What follows is a table of 9 sheets that contain bismuth. The band gap, layer spacing, mean nearest-neighbour distance and interlayer binding energy given for each were calculated in GPAW 26.7.0 with PBE+D3(BJ).

```json
[
  {"crystal": "InBiPBr", "form": "turned 180°, Bi over In", "band gap (eV)": 0.000, "layer spacing (Å)": 7.9880, "mean nearest-neighbour distance (Å)": 2.84, "binding energy of the two layers (J/m²)": 0.46},
  {"crystal": "BiSbSe3", "form": "turned 180°, Se over Bi", "band gap (eV)": 0.417, "layer spacing (Å)": 9.6101, "mean nearest-neighbour distance (Å)": 2.86, "binding energy of the two layers (J/m²)": 0.38},
  {"crystal": "BiAsTeSe2", "form": "turned 180°, Te over Bi", "band gap (eV)": 0.447, "layer spacing (Å)": 9.6680, "mean nearest-neighbour distance (Å)": 2.83, "binding energy of the two layers (J/m²)": 0.41},
  {"crystal": "Bi2Se2S", "form": "parallel, Se over S", "band gap (eV)": 0.518, "layer spacing (Å)": 9.4116, "mean nearest-neighbour distance (Å)": 2.87, "binding energy of the two layers (J/m²)": 0.39},
  {"crystal": "Bi2Se3", "form": "parallel, Se over Bi", "band gap (eV)": 0.594, "layer spacing (Å)": 9.8481, "mean nearest-neighbour distance (Å)": 2.90, "binding energy of the two layers (J/m²)": 0.34},
  {"crystal": "Bi2Te2S", "form": "turned 180°, Te over S", "band gap (eV)": 0.629, "layer spacing (Å)": 9.9731, "mean nearest-neighbour distance (Å)": 3.01, "binding energy of the two layers (J/m²)": 0.40},
  {"crystal": "BiSbTe3", "form": "parallel, Te over Te", "band gap (eV)": 0.636, "layer spacing (Å)": 11.2266, "mean nearest-neighbour distance (Å)": 3.05, "binding energy of the two layers (J/m²)": 0.24},
  {"crystal": "Bi2Te3", "form": "parallel, Te over Bi", "band gap (eV)": 0.683, "layer spacing (Å)": 10.5130, "mean nearest-neighbour distance (Å)": 3.09, "binding energy of the two layers (J/m²)": 0.37},
  {"crystal": "Bi2TeSe2", "form": "parallel, Se over Te", "band gap (eV)": 0.708, "layer spacing (Å)": 9.6916, "mean nearest-neighbour distance (Å)": 2.94, "binding energy of the two layers (J/m²)": 0.41}
]
```

- On the whole, the mean nearest-neighbour distance is larger where the layer spacing is larger. This is a tendency, not a strict law.
- One departure from the rule is found in BiAsTeSe2, whose layer spacing of 9.6680 Å is larger than the 9.4116 Å of Bi2Se2S, while its mean nearest-neighbour distance of 2.83 Å is smaller than the 2.87 Å of Bi2Se2S.
- If we separate the 5 crystals that contain tellurium from the rest, the mean layer spacing is 10.2145 Å in the first group and 9.2144 Å in the second.